# Computed volume per atom and density for a set of crystals that contain zirconium

Here we compare 9 crystals that contain zirconium in terms of their volume per atom and density. The values were computed with PBEsol, using VASP.

```
crystal,volume per atom (Å³),density (g/cm³)
ZrMn4Al8 (I4/mmm),13.854,4.857
ZrSi2SnC2 (P3m1),15.556,5.162
Ca3Zr3Sn2C2 (P-4m2),20.550,5.295
Zr2Si (P-62m),19.293,6.040
ZrHfV2Si4 (Pmmm),14.857,6.761
ScZr2AuO6 (I-42m),12.431,6.951
ZrRuN2 (R-3m),10.353,8.834
Zr5Hf3C2N6 (Pm),11.871,9.614
ZrHfN2 (P3m1),11.567,10.685
```

On the whole, the volume per atom is smaller in crystals whose density is higher, although not in every case. Compare Zr2Si with ZrMn4Al8. Although Zr2Si has the higher density (6.040 g/cm³ versus 4.857 g/cm³), its volume per atom of 19.293 Å³ is larger than that of ZrMn4Al8, which is 13.854 Å³.

The atoms of Zr2Si take up more room than those of ZrMn4Al8, yet Zr2Si is the denser crystal. This is because its atoms are heavier on average: 70.18 u for Zr2Si against 40.53 u for ZrMn4Al8. The 3 crystals that contain nitrogen have a mean density of 9.711 g/cm³, the others one of 5.844 g/cm³. The density is highest for ZrHfN2 (10.685 g/cm³) and lowest for ZrMn4Al8 (4.857 g/cm³).